Below you will find 8 copper interstitials in crystals that contain sulfur, together with their maximum shift of a host atom and maximum gap near the Fermi level. These numbers were calculated using GPAW and PBEsol.

| crystal | crystal structure | defect | max. shift of a host atom (Å) | max. gap near the Fermi level (eV) |
|---|---|---|---|---|
| GaCuS2 | I-42d | Cu interstitial, cell of 33 atoms | 0.20 | 0.6 |
| ZnS | wurtzite | Cu interstitial, cell of 37 atoms | 0.09 | 1.7 |
| In2S3 | R-3c | Cu interstitial, cell of 31 atoms | 0.29 | 0.4 |
| MgZn2S3 | I-4m2 | Cu interstitial, cell of 31 atoms | 0.09 | 1.9 |
| Ga2TeS2 | I4_1md | Cu interstitial, cell of 31 atoms | 0.12 | 1.5 |
| ZnCdHg2S4 | Amm2 | Cu interstitial, cell of 33 atoms | 1.01 | 0.5 |
| InBiS3 | P2_1/m | Cu interstitial, cell of 31 atoms | 0.53 | 1.0 |
| InTlS2 | R-3m | Cu interstitial, cell of 29 atoms | 0.70 | 0.3 |

Of the crystals in the table, the Cu interstitial in MgZn2S3 has the largest maximum gap near the Fermi level, at 1.9 eV, and the Cu interstitial in InTlS2 has the smallest, at 0.3 eV. As a rule, crystals with a larger maximum gap near the Fermi level have a smaller maximum shift of a host atom, though there are exceptions.

Compare the Cu interstitial in ZnCdHg2S4 with the Cu interstitial in In2S3. Although the Cu interstitial in ZnCdHg2S4 has the larger maximum gap near the Fermi level of the two (0.5 eV and 0.4 eV), its maximum shift of a host atom of 1.01 Å is larger than the 0.29 Å of the Cu interstitial in In2S3. If we pick out the 3 crystals that contain indium, their average maximum gap near the Fermi level is 0.6 eV. For the others, it is 1.2 eV.